The table lists 15 crystals of space group Fm-3m with their volume per atom and band gap. All values were calculated with PBEsol in Quantum ESPRESSO.

| crystal | volume per atom (Å³) | band gap (eV) |
|---|---|---|
| SbF3 | 11.024 | 3.51 |
| Ni7W | 10.995 | 0.00 |
| Nb3In | 18.235 | 0.00 |
| Na3AlF6 | 12.525 | 5.93 |
| LiSbF6 | 15.256 | 4.78 |
| Ca2NiWO6 | 11.552 | 0.74 |
| Na2TaBr6 | 29.273 | 0.00 |
| Ba2LaNbO6 | 16.175 | 3.11 |
| KLaHf2O6 | 13.739 | 2.86 |
| Cs2GaAuCl6 | 26.013 | 0.00 |
| NiMoPb2O6 | 12.135 | 0.65 |
| TaAu3 | 16.902 | 0.00 |
| YTaGe2O6 | 13.943 | 1.31 |
| Ba2ScRuO6 | 13.268 | 0.00 |
| ZrC12 | 6.978 | 0.00 |

Split the table by whether the crystals contain fluorine. The 3 that do have a mean band gap of 4.74 eV. The others average 0.72 eV. Knowing the band gap of a crystal here gives no clear hint about its volume per atom.